### Lattice parameter b and volume per atom of crystals of space group C2/c that contain oxygen

Let's look at 6 crystals of space group C2/c that contain oxygen. We use CP2K with optB88-vdW to calculate their lattice parameter b and volume per atom, and the table sums them up.

| crystal | b (Å) | volume per atom (Å³) |
|---|---|---|
| CO2 | 3.8970 | 7.822 |
| V2O5 | 4.6817 | 10.383 |
| Ta2O5 | 4.8550 | 11.921 |
| GeO2 | 4.8638 | 14.957 |
| Nb2O5 | 4.9190 | 12.268 |
| SnO2 | 5.6118 | 16.671 |

- Of all these crystals, CO2 shows the smallest volume per atom at 7.822 Å³, while SnO2 reaches 16.671 Å³, the largest volume per atom here.
- If we compare any two crystals, the one with the larger lattice parameter b most often has the larger volume per atom as well.
- Nb2O5 breaks this: its lattice parameter b is 4.9190 Å against 4.8638 Å for GeO2, so it has the larger lattice parameter b, yet its volume per atom of 12.268 Å³ is smaller than the 14.957 Å³ of GeO2.
- The volume per atom changes direction along this series, where only one element moves down its group: V2O5 10.383 Å³, Nb2O5 12.268 Å³, Ta2O5 11.921 Å³.